**Calculated maximum zone-centre phonon frequency without LO shift, minimum optical phonon frequency, density and mean nearest-neighbour distance for crystals of space group P3m1**

Here we give calculated maximum zone-centre phonon frequency without LO shift, minimum optical phonon frequency, density and mean nearest-neighbour distance for 14 crystals of space group P3m1. All values come from LDA runs in SIESTA 5.4.2.

| crystal | max. phonon at Γ, no LO shift (cm⁻¹) | min. optical phonon at Γ (cm⁻¹) | density (g/cm³) | mean nearest-neighbour distance (Å) |
|---|---|---|---|---|
| Si3C | 724.30 | 135 | 2.79 | 2.0126 |
| MgCdS2 | 342.34 | 55 | 3.62 | 2.4511 |
| AlGaPN | 673.86 | 110 | 3.87 | 2.0253 |
| Mg2ZnAsP | 354.74 | 128 | 3.93 | 2.5602 |
| AlInAsP | 416.37 | 60 | 4.31 | 2.4290 |
| Ga4TeSeS2 | 339.26 | 28 | 4.83 | 2.4263 |
| GaAlN2 | 721.39 | 185 | 4.84 | 1.8952 |
| In4Te2SeS | 241.52 | 22 | 5.64 | 2.7019 |
| Mo2SeS3 | 467.79 | 36 | 5.76 | 2.4138 |
| MgCdHgSe3 | 289.95 | 23 | 5.85 | 2.5932 |
| Mg2HgAsP | 296.34 | 95 | 5.85 | 2.6557 |
| CdGeSe | 176.61 | 95 | 6.71 | 2.7630 |
| AlGaBi2 | 293.72 | 28 | 6.79 | 2.7302 |
| InAgAu3 | 183.72 | 59 | 13.92 | 2.7123 |

In this set, the density is highest for InAgAu3 (13.92 g/cm³) and lowest for Si3C (2.79 g/cm³). Across the table, density and maximum zone-centre phonon frequency without LO shift mostly move in opposite directions, a higher density usually meaning a lower maximum zone-centre phonon frequency without LO shift. GaAlN2 runs against this trend: its density is higher than that of MgCdS2 (4.84 g/cm³ against 3.62 g/cm³), yet its maximum zone-centre phonon frequency without LO shift, at 721.39 cm⁻¹, is higher than the 342.34 cm⁻¹ of MgCdS2. Mo2SeS3 is another exception: its density of 5.76 g/cm³ is higher than the 4.83 g/cm³ of Ga4TeSeS2, yet its maximum zone-centre phonon frequency without LO shift of 467.79 cm⁻¹ is higher than the 339.26 cm⁻¹ of Ga4TeSeS2. Compare Ga4TeSeS2 and GaAlN2. Their densities are close, 4.83 g/cm³ and 4.84 g/cm³, yet their maximum zone-centre phonon frequencies without LO shift are 339.26 cm⁻¹ and 721.39 cm⁻¹. For the 3 crystals that contain indium, the mean density is 7.96 g/cm³, compared with 4.99 g/cm³ for all other entries.